## The distance to the site's neighbours and change in volume per atom of tin-doped crystals that contain antimony

The following data cover 10 tin-doped crystals that contain antimony. Their distance to the site's neighbours and change in volume per atom were calculated with PBE, using the unnamed plane-wave code.

| crystal | crystal structure | defect | mean distance to neighbours (Å) | change in volume (%) |
|---|---|---|---|---|
| In7Sb3As4 | C2 | Sn-doped, cell of 28 atoms | 2.76 | 0.90 |
| InSb | zinc blende | Sn-doped, cell of 32 atoms | 2.90 | 0.73 |
| KSbO3 | R-3 | Sn-doped, cell of 40 atoms | 2.10 | 0.71 |
| In6SbAs2P3 | P31m | Sn-doped, cell of 36 atoms | 2.69 | 0.59 |
| GaInSbP | P3m1 | Sn-doped, +2% biaxial strain in the (0001) plane, cell of 36 atoms | 2.80 | 0.17 |
| InFe2Co4Sb | R-3m | Sn-doped, cell of 32 atoms | 2.76 | 0.02 |
| GaSb | zinc blende | Sn-doped, cell of 32 atoms | 2.66 | −0.04 |
| CrSb2 | Pnnm | Sn-doped, cell of 24 atoms | 2.81 | −0.20 |
| Al5BiSb4 | I-4m2 | Sn-doped, cell of 50 atoms | 2.66 | −0.26 |
| La4BiSb3 | Pm-3m | Sn-doped, cell of 32 atoms | 3.28 | −0.31 |

Judged from this table, distance to the site's neighbours and change in volume per atom are not related in any obvious manner. A nearly identical distance to the site's neighbours need not mean a similar change in volume per atom, as Sn-doped In6SbAs2P3 (2.69 Å, 0.59 %) and Sn-doped GaSb (2.66 Å, −0.04 %) show.